Results for crystals that contain ruthenium: c-axis product of resistivity and mean free path and mean nearest-neighbour distance

The c-axis product of resistivity and mean free path and mean nearest-neighbour distance of 12 crystals that contain ruthenium were computed at the PBEsol level with VASP 6.6.1. The table below collects the results.

```
crystal	structure	c-axis product of resistivity and mean free path (×10⁻¹⁶ Ω m²)	mean nearest-neighbour distance (Å)
CoRu	P-3m1	4.68	2.47
TiAlAgRu	I-4m2	18.15	2.64
LaRu2As2	I4/mmm	9.63	2.59
HfAl2Ru3	P-3m1	11.83	2.60
RhRu5	R32	4.37	2.63
NiCuIrRu	P4mm	15.21	2.53
CuAgIrRu	P4mm	17.06	2.62
Ti3Ru2W	P4/mmm	12.22	2.66
LaRuSi	P4/nmm	11.96	2.63
NiRuSiGe	P4mm	17.17	2.48
CoRu	P4/nmm	5.64	2.49
RuOs	WC type	4.12	2.65
```

Comparing mean nearest-neighbour distance with c-axis product of resistivity and mean free path for these crystals gave no clear tendency in either direction. Of all entries, the mean nearest-neighbour distance of Ti3Ru2W was largest (2.66 Å), and that of CoRu (P-3m1) was smallest (2.47 Å).